### A table of outward shift of the neighbours and maximum shift of a host atom for point defects in crystals that contain arsenic

Below you will find 10 point defects in crystals that contain arsenic. Their outward shift of the neighbours and maximum shift of a host atom were calculated with PBE, and GPAW was the program used.

| crystal | crystal structure | defect | mean outward shift of neighbours (Å) | max. shift of a host atom (Å) |
|---|---|---|---|---|
| AlGaSbAs | R3m | Ga vacancy, +0.8% biaxial strain in the (0001) plane, cell of 27 atoms | −0.34 | 0.4 |
| In3AsP2 | I-4m2 | As vacancy, cell of 29 atoms | −0.33 | 0.4 |
| AlGa2Sb2As | Cm | Ga vacancy (site 3 of 4), cell of 35 atoms | −0.28 | 0.4 |
| AlGaInAs3 | Imm2 | As vacancy (next to 2 Al and 2 In), cell of 29 atoms | −0.21 | 0.6 |
| GaIn2As3 | P3m1 | Ga vacancy, cell of 23 atoms | −0.20 | 0.5 |
| Ga4SbAs3 | R3m | As-on-Sb antisite, cell of 32 atoms | −0.11 | 0.1 |
| Li3As | Fm-3m | As vacancy, cell of 63 atoms | 0.00 | 0.2 |
| AlInAs2 | R3m | Al-on-As antisite (next to 3 Al and 1 In), cell of 28 atoms | 0.06 | 0.1 |
| Ga2InAs3 | P3m1 | In-on-As antisite (next to 3 Ga and 1 In), cell of 24 atoms | 0.13 | 0.1 |
| Sr2TlAsI2 | P-6m2 | As-on-Tl antisite, +0.75% biaxial strain in the (0001) plane, cell of 24 atoms | 0.13 | 0.1 |

As a general pattern, the maximum shift of a host atom tends to be smaller where the outward shift of the neighbours is larger. Some crystals may not follow it. Not every pair follows it. Compare the As vacancy in AlGaInAs3 and the Ga vacancy in AlGaSbAs: the outward shift of the neighbours of the As vacancy in AlGaInAs3 is −0.21 Å, that of the Ga vacancy in AlGaSbAs is −0.34 Å, but for the maximum shift of a host atom we find 0.6 Å for the As vacancy in AlGaInAs3 and 0.4 Å for the Ga vacancy in AlGaSbAs, so the maximum shift of a host atom of the As vacancy in AlGaInAs3 is larger. On average, the outward shift of the neighbours is −0.24 Å for the 3 crystals that contain antimony and −0.06 Å for the remaining ones.